### A survey of crystals of space group P-6m2 by calculated density and volume per atom

The table below collects the calculated density and volume per atom of 17 crystals of space group P-6m2, obtained with PBE in the unnamed plane-wave code. Only the mean atomic mass was not calculated, since it follows directly from the formula.

```
crystal	mean atomic mass (u)	density (g/cm³)	volume per atom (Å³)
Ta4O	147.96	10.64	23.10
Te	127.60	6.62	32.03
Hf2NbN2	95.58	7.59	20.92
Cu3Sn2	85.61	7.23	19.65
Ca2PbB	74.54	4.30	28.77
CsNiN	68.54	3.73	30.50
Zn2SnN	65.87	6.88	15.89
ZnSeS	58.80	3.87	25.24
AlCu5	57.45	7.62	12.53
ZrZnN	56.87	4.37	21.62
LiBBr4	56.23	2.63	35.51
Al5Ru	39.33	4.12	15.85
ZrTi3N4	36.36	5.90	10.23
BP4	26.94	2.33	19.22
ZnO4	25.88	3.30	13.04
Si3C2	21.66	3.39	10.61
B	10.81	2.80	6.41
```

Crystals with a higher mean atomic mass mostly have a higher density as well. One exception is CsNiN: its mean atomic mass is higher than that of ZrTi3N4 (68.54 u against 36.36 u), yet its density, 3.73 g/cm³, is lower than that of ZrTi3N4, 5.90 g/cm³. Density is mean atomic mass over volume per atom, so CsNiN, whose atoms occupy 30.50 Å³ against 10.23 Å³, is less dense than ZrTi3N4 even though its atoms are heavier. Averaged over the 4 crystals that contain boron, the density comes to 3.01 g/cm³, while the others average 5.79 g/cm³. Of the crystals listed, Ta4O has the highest density, 10.64 g/cm³, and BP4 the lowest, 2.33 g/cm³.

Calculations with PBE usually overestimate volumes slightly compared with measurement, so the densities are slightly too low.